# Crystals that contain barium: mean nearest-neighbour distance and band gap

This table lists the mean nearest-neighbour distance and band gap of 11 crystals that contain barium, as calculated with PBEsol in the unnamed code.

| crystal | mean nearest-neighbour distance (Å) | band gap (eV) |
|---|---|---|
| Ba2Al3FeO8 (P3) | 1.910 | 1.7 |
| BaLiLaTeO6 (F-43m) | 2.115 | 3.3 |
| Ba2YTaO6 (C2/m) | 2.162 | 3.6 |
| Ba3SrTa2O9 (P-3m1) | 2.168 | 3.5 |
| Ba4ZrHf2TiO12 (I4/mmm) | 2.200 | 2.4 |
| Ba2ZnAsN (P2_1/m) | 2.337 | 0.6 |
| BaSrCa2Sb2O (Imm2) | 2.772 | 0.6 |
| BaZnSi (P6_3/mmc) | 2.811 | 0.0 |
| Ba2CaAs2 (Cmc2_1) | 3.030 | 0.8 |
| BaCd (CsCl type) | 3.594 | 0.0 |
| BaCa4 (I4/m) | 3.863 | 0.0 |

Mean nearest-neighbour distance and band gap tend to move in opposite directions here: a larger band gap mostly comes with a smaller mean nearest-neighbour distance. Compared with Ba2Al3FeO8, Ba3SrTa2O9 has the larger band gap (3.5 eV against 1.7 eV), yet its mean nearest-neighbour distance, at 2.168 Å against 1.910 Å, is larger. Of all entries, BaCa4 has the largest mean nearest-neighbour distance, at 3.863 Å, and Ba2Al3FeO8 the smallest, at 1.910 Å.